The table lists the volume per atom, minimum optical phonon frequency and elastic constant C13 of 12 crystals of space group P3m1 that contain nitrogen, calculated with PET-OMAD-S in UPET.

```
crystal     volume per atom (Å³)  min. optical phonon at Γ (cm⁻¹)  C13 (GPa)
TaV5CN5                    8.885                               92     214.16
HfTi2Mo3N6                 9.982                               83     214.62
YAlGaN3                   10.634                              101      90.19
ScAlInN3                  10.658                              133     101.89
Hf2TiCN2                  10.992                              107     150.55
Zr3Hf2TiN6                11.248                               78     186.32
ZrHf2CN2                  11.828                              102     155.09
Ga3In2AsN6                13.242                               49      85.28
Ga2In3AsN6                13.903                               47      84.72
Al3In3PN5                 14.029                               33     116.41
HgGeAsN                   19.610                               48      34.29
In3SbPN                   24.416                               34      42.61
```

Of all entries, HfTi2Mo3N6 reaches the highest elastic constant C13 (214.62 GPa), while HgGeAsN shows the lowest (34.29 GPa). A higher elastic constant C13 tends to go with a smaller volume per atom in this table. The tendency does not hold between ZrHf2CN2 and YAlGaN3: the elastic constant C13 is 155.09 GPa for ZrHf2CN2 and 90.19 GPa for YAlGaN3, but the volume per atom is 11.828 Å³ for ZrHf2CN2 and 10.634 Å³ for YAlGaN3, so ZrHf2CN2 has the larger volume per atom. Averaged over the 3 crystals that contain titanium, the elastic constant C13 is 183.83 GPa, compared with 102.74 GPa for the rest. Calculations of this kind do not show whether all of these crystals can be made, and some of them exist only on paper.